Comparing density and mean nearest-neighbour distance across crystals that contain tin

The table below lists the density and mean nearest-neighbour distance of 7 crystals that contain tin, and every value in it was calculated with r2SCAN in the unnamed code.

| crystal | structure | density (g/cm³) | mean nearest-neighbour distance (Å) |
|---|---|---|---|
| SnPb3Te4 | Pm-3m | 7.576 | 3.248 |
| Sn3PbTe4 | Pm-3m | 6.759 | 3.207 |
| SnPb | I-4m2 | 9.003 | 3.153 |
| Sn3Sb | I-42d | 7.076 | 3.059 |
| CuSn2 | fluorite | 7.528 | 2.783 |
| Cu3Ag6Pd3Sn4 | Cm | 10.026 | 2.778 |
| CeSnO4 | R-3m | 7.325 | 2.229 |

Knowing the density of a crystal in this table does not tell us much about its mean nearest-neighbour distance, since the two show no clear relation here. Reading down the column, we find that the density is highest for Cu3Ag6Pd3Sn4, at 10.026 g/cm³, and lowest for Sn3PbTe4, at 6.759 g/cm³.